# Formation energy and maximum atomic spin moment of crystals that contain copper

Here we turn to 9 crystals that contain copper. Their formation energy and maximum atomic spin moment, as calculated with PBEsol in Quantum ESPRESSO, are listed in the table that follows. The mean atomic mass in the table is not a result of the calculations but follows directly from the formula.

```
crystal	formation energy (eV/atom)	mean atomic mass (u)	max. spin moment of an atom (μB)
MnAlCuSn (P4mm)	0.0383	66.04	2.542
CoCu2 (fluorite)	0.7460	62.01	1.534
CoNiCu2 (I-4m2)	0.1258	61.18	1.624
CoNi5Cu2 (Pm)	0.0289	59.94	1.742
CoNi6Cu (P4/mmm)	0.0092	59.33	1.828
La4NiCuO8 (Cmmm)	-2.6938	57.56	0.383
AlNi6Cu (P4/mmm)	-0.1850	55.34	0.468
Al2Co2Cu (I4/mmm)	-0.2537	47.08	1.346
Mg2ZnCuO4 (P-6m2)	-1.8231	30.19	0.588
```

We can see a general tendency here: where the mean atomic mass is higher, the formation energy is mostly higher as well. The tendency does not hold for La4NiCuO8 and Al2Co2Cu. With a higher mean atomic mass (57.56 u against 47.08 u), La4NiCuO8 still has a lower formation energy (-2.6938 eV/atom against -0.2537 eV/atom). In the table, CoCu2 has the highest formation energy and La4NiCuO8 the lowest, with values of 0.7460 eV/atom and -2.6938 eV/atom respectively.